## Crystals that contain bromine: density and volume per atom

The table below lists the density and volume per atom of 9 crystals that contain bromine, calculated with PET-OMAD-S in UPET. Unlike the other columns, the mean atomic mass followed directly from the formula.

```
crystal,density (g/cm³),mean atomic mass (u),volume per atom (Å³)
Li3AgBr4 (Pm-3m),4.392,56,21.188
NaLi3Br4 (Pm-3m),3.491,45,21.610
Na4Sb3Br3 (Cm),3.843,70,30.117
CsCdBr3 (P6_3/mmc),4.785,97,33.663
Cs2SnBr6 (Fm-3m),4.553,96,35.009
Cs2Pb2Br3Cl3 (P4mm),4.442,103,38.365
CsPbBr3 (I4/mcm),4.927,116,39.085
Cs6Br4O (R-3c),4.142,103,41.297
Cs3Rb2I3Br2 (I4/mmm),3.739,111,49.299
```

- At the top of the range for volume per atom was Cs3Rb2I3Br2 with 49.299 Å³. At the bottom was Li3AgBr4 with 21.188 Å³.
- There was a general trend in the table for the mean atomic mass to be higher when the volume per atom was larger.
- The trend did not hold for NaLi3Br4 and Li3AgBr4: NaLi3Br4 had the larger volume per atom (21.610 Å³, against 21.188 Å³ for Li3AgBr4), but its mean atomic mass, 45 u, was lower than that of Li3AgBr4, 56 u.
- Taking only the 6 crystals that contain caesium gave a mean volume per atom of 39.453 Å³. The other crystals averaged 24.305 Å³.